15 crystals that contain germanium were calculated with revPBE in VASP 6.6.1. The table gives their minimum direct gaps. All geometries come from a prior relaxation with PBEsol. Unlike the other columns, mean atomic mass follows directly from the formula.

```
crystal            minimum direct gap (eV)  mean atomic mass (u)
Si3GeO8 (P2)                           4.4                 23.74
Zr3GeO8 (P-43m)                        4.2                 39.52
Al2SiGeO7 (Cm)                         3.8                 24.24
ScInSiGeO7 (P1)                        3.5                 33.86
Si3Ge3N8 (Pm)                          3.4                 29.59
Ga2SiGeO7 (Cm)                         3.3                 32.01
HfZn2GeO6 (R3)                         3.1                 47.79
Ge2SiN4 (P2_1/m)                       2.9                 32.77
Ti3GeO8 (P2)                           2.5                 28.69
HfSiGe2O8 (Cmm2)                       2.4                 39.99
Ge3N4 (P31c)                           2.4                 39.13
ZrSiGe2O8 (Cmm2)                       2.3                 32.71
GeSn3O8 (P2)                           1.4                 46.40
SiGe3 (R3m)                            0.4                 61.49
GeSn2Te2Se (P3m1)                      0.2                107.37
```

Crystals with a higher mean atomic mass mostly have a smaller minimum direct gap. The trend breaks for Zr3GeO8 and Ti3GeO8. Although the mean atomic mass of Zr3GeO8 is higher, at 39.52 u against 28.69 u, its minimum direct gap of 4.2 eV is larger than the 2.5 eV of Ti3GeO8. For the remaining entries the mean minimum direct gap is 1.9 eV, against 3.1 eV for the 10 that contain oxygen. These results say nothing about whether each crystal can be made. Some exist only on paper so far.